Results for point defects in crystals that contain indium: outward shift of the neighbours, defect formation energy and maximum shift of a host atom

For 10 point defects in crystals that contain indium, the table gives the outward shift of the neighbours, defect formation energy and maximum shift of a host atom calculated with MACE-MPA-0 in MACE.

| crystal | crystal structure | defect | mean outward shift of neighbours (Å) | defect formation energy (eV) | max. shift of a host atom (Å) |
|---|---|---|---|---|---|
| InAlN2 | P3m1 | In-on-Al antisite, cell of 36 atoms | 0.214 | 2.6 | 0.24 |
| Y2Sc3InN6 | Pm | Y vacancy (site 1 of 2), cell of 35 atoms | 0.197 | 7.2 | 0.51 |
| Al3InP4 | I-42m | In-on-Al antisite (site 2 of 2), cell of 32 atoms | 0.138 | 1.0 | 0.14 |
| AlInS3 | R-3 | Al vacancy, cell of 29 atoms | -0.066 | 4.1 | 1.25 |
| Ga2InSb3 | P3m1 | Ga-on-In antisite, cell of 24 atoms | -0.124 | -0.1 | 0.15 |
| Sc2GaInN4 | P3m1 | Ga-on-In antisite, cell of 32 atoms | -0.165 | -1.1 | 0.17 |
| AlInO3 | P6_3/mmc | Al-on-In antisite, cell of 30 atoms | -0.193 | -3.1 | 0.19 |
| AlIn3P4 | P-43m | P-on-In antisite, cell of 32 atoms | -0.244 | 1.8 | 0.24 |
| Ga5In3Sb8 | Pm | Ga vacancy (site 3 of 5), cell of 31 atoms | -0.250 | 1.3 | 0.34 |
| GaInAs2 | P3m1 | As vacancy (site 6 of 6), cell of 35 atoms | -0.345 | 2.6 | 0.99 |

With 1.25 Å, the Al vacancy in AlInS3 has the largest maximum shift of a host atom listed, while the In-on-Al antisite in Al3InP4 has the smallest at 0.14 Å. The table shows a tendency for a larger maximum shift of a host atom to go along with a higher defect formation energy. Not every pair follows this. For the Al-on-In antisite in AlInO3, the maximum shift of a host atom is larger than for the In-on-Al antisite in Al3InP4 (0.19 Å against 0.14 Å), but the defect formation energy is lower (-3.1 eV against 1.0 eV).